Films that contain lithium: computed minimum direct gap, electron affinity and ionisation energy

Listed are 10 films that contain lithium with their minimum direct gap, electron affinity and ionisation energy, all calculated with HSE06@PBE as implemented in GPAW 26.7.0. The crystal structures were relaxed beforehand with PBEsol.

```
crystal           crystal structure                     film  minimum direct gap (eV)  electron affinity (eV)  ionisation energy (eV)
LiNbS3(11-20)                   R-3                   12.3 Å                     2.05                     4.8                   6.795
Li2TaSbO6(11-20)                R-3                   10.3 Å                     4.07                     4.4                   8.429
CaLi2GeO4(100)                I-42m                    5.1 Å                     5.17                     3.1                   8.266
Li3Al2GaO6(010)                C2/m                    8.5 Å                     5.06                     2.3                   7.356
Li2PdO2(010)                   Immm                    3.8 Å                     3.00                     2.1                   5.054
LiSiNO(100)                  Pca2_1                   10.4 Å                     5.15                     1.9                   7.024
LiI(110)                  rock salt                    4.2 Å                     4.66                     1.9                   6.559
Na3LiS4(11-20)                P-6m2                    4.3 Å                     2.78                     1.8                   4.559
Li4NCl(11-20)                  R-3m                    3.6 Å                     1.90                     1.7                   3.647
Na2Li3F5(001)                     –  10 Å, Na at the surface                     7.51                     0.7                   8.187
```

Crystals with a higher ionisation energy mostly have a larger minimum direct gap as well, though not without exception. Li2TaSbO6(11-20) and LiSiNO(100) go against this tendency: Li2TaSbO6(11-20) has the higher ionisation energy (8.429 eV against 7.024 eV), yet its minimum direct gap is smaller (4.07 eV against 5.15 eV).